Bismuth vacancies, calculated maximum gap near the Fermi level and outward shift of the neighbours

Logged here are 14 bismuth vacancies with their maximum gap near the Fermi level and outward shift of the neighbours, computed at the PBEsol level using VASP 6.6.1.

```
crystal     crystal structure                                      defect  max. gap near the Fermi level (eV)  mean outward shift of neighbours (Å)
Bi4P2Te5Se               P3m1  Bi vacancy (site 2 of 4), cell of 35 atoms                                 0.2                                 0.029
TlBiTeSe                  R3m                Bi vacancy, cell of 27 atoms                                 0.5                                 0.115
CaMg2Bi2                P-3m1                Bi vacancy, cell of 29 atoms                                 0.6                                -0.120
InBiSe3                     –         Bi vacancy, sheet, cell of 19 atoms                                 0.6                                 0.434
Na3BiSe4                I-43m                Bi vacancy, cell of 31 atoms                                 0.7                                -0.825
BiSbSe3                     –         Bi vacancy, sheet, cell of 34 atoms                                 0.7                                 0.011
AgBiS2                   R-3m                Bi vacancy, cell of 27 atoms                                 0.8                                 0.243
Li2NbBiO6                  R3                Bi vacancy, cell of 39 atoms                                 0.8                                 0.277
NaBiF6                  Fm-3m                Bi vacancy, cell of 31 atoms                                 0.9                                -0.407
CdBiS2Br                 C2/m                Bi vacancy, cell of 29 atoms                                 1.4                                 0.050
NaBiSeS                   R3m                Bi vacancy, cell of 27 atoms                                 1.7                                 0.174
InBiBr6                     –         Bi vacancy, sheet, cell of 31 atoms                                 1.9                                -0.329
CdBiClO2                    –         Bi vacancy, sheet, cell of 19 atoms                                 2.2                                 0.355
Si3Bi4O12               I-43d                Bi vacancy, cell of 37 atoms                                 3.6                                 0.279
```

Sorting by maximum gap near the Fermi level does not bring the outward shift of the neighbours into any recognisable order here. Splitting the table, the 3 crystals that contain sodium average -0.353 Å in outward shift of the neighbours, and the rest average 0.122 Å.